The table below lists the distance to the site's neighbours, change in volume per atom and density of states near the Fermi level of 9 point defects in crystals that contain nitrogen, calculated with PBE in Quantum ESPRESSO.

```
crystal,crystal structure,defect,mean distance to neighbours (Å),change in volume (%),DOS within 0.4 eV of the Fermi level (states/eV per atom)
LiMoN2,Cm,"25% Ru, +2% biaxial strain in the (10-10) plane",2.094,-1.43,0.22
Ti2InN,P6_3/mmc,25% C,2.119,1.38,0.50
MoN,P6_3mc,"W-doped, cell of 32 atoms",2.168,0.09,0.41
ZrHf5N6,P-6m2,20% W,2.198,-2.43,0.35
NbN,NiAs type,5.56% Ti,2.201,-0.58,0.24
Zr3MoN4,P-6m2,"Hf-doped, cell of 32 atoms",2.251,-0.18,0.53
ScN,rock salt,25% C,2.276,2.78,0.25
Hf4C3N,R-3m,"Cl-doped, cell of 32 atoms",2.501,2.15,0.23
Hf4N3,I4/mmm,25% Bi,2.570,11.68,0.52
```

The largest distance to the site's neighbours in the table belongs to Hf4N3 with 25% Bi, at 2.570 Å, and the smallest to LiMoN2 with 25% Ru, at 2.094 Å. As a rule, though not in every case, the distance to the site's neighbours is larger where the change in volume per atom is larger. Compare Ti2InN with 25% C with NbN with 5.56% Ti: the former has the larger change in volume per atom, at 1.38 % against −0.58 %, but its distance to the site's neighbours of 2.119 Å is smaller than the 2.201 Å of NbN with 5.56% Ti.